Band gap, minimum optical phonon frequency and mean nearest-neighbour distance in a set of crystals of space group Pmn2_1 that contain sulfur

Using VASP at the PBEsol level, I obtained the band gap, minimum optical phonon frequency and mean nearest-neighbour distance for 10 crystals of space group Pmn2_1 that contain sulfur, as tabulated below. Unlike the other columns, the mean atomic mass requires no calculation and is derived from the formula alone.

| crystal | band gap (eV) | min. optical phonon at Γ (cm⁻¹) | mean atomic mass (u) | mean nearest-neighbour distance (Å) |
|---|---|---|---|---|
| CdTe4S | 0.00 | -61.70 | 109 | 2.6988 |
| Pb2SeS | 0.16 | 26.61 | 131 | 2.9529 |
| FeTeS | 0.27 | 126.05 | 72 | 2.3292 |
| FeSeS | 0.52 | 164.16 | 56 | 2.2464 |
| CdSe4S | 0.70 | -39.51 | 77 | 2.3543 |
| RuSO | 1.26 | 188.92 | 50 | 1.8690 |
| AlGaS3 | 1.44 | -80.29 | 39 | 2.2281 |
| Al2SeS | 1.67 | 62.76 | 41 | 2.3678 |
| Mg2SeS | 2.72 | 60.10 | 40 | 2.4764 |
| CdSO4 | 3.25 | 62.97 | 35 | 1.6110 |

Across the table, the mean atomic mass and the band gap broadly move in opposite directions. Compare Pb2SeS and CdTe4S. The mean atomic mass of Pb2SeS is higher (131 u against 109 u), but its band gap is larger (0.16 eV against 0.00 eV), contrary to the tendency. At the upper end of the band gap values lies CdSO4 with 3.25 eV. At the lower end lies CdTe4S with 0.00 eV.

Band gaps calculated with PBEsol are usually smaller than measured ones. I report imaginary phonon frequencies in this table as negative numbers. Any such value means that the structure is not stable in the given form.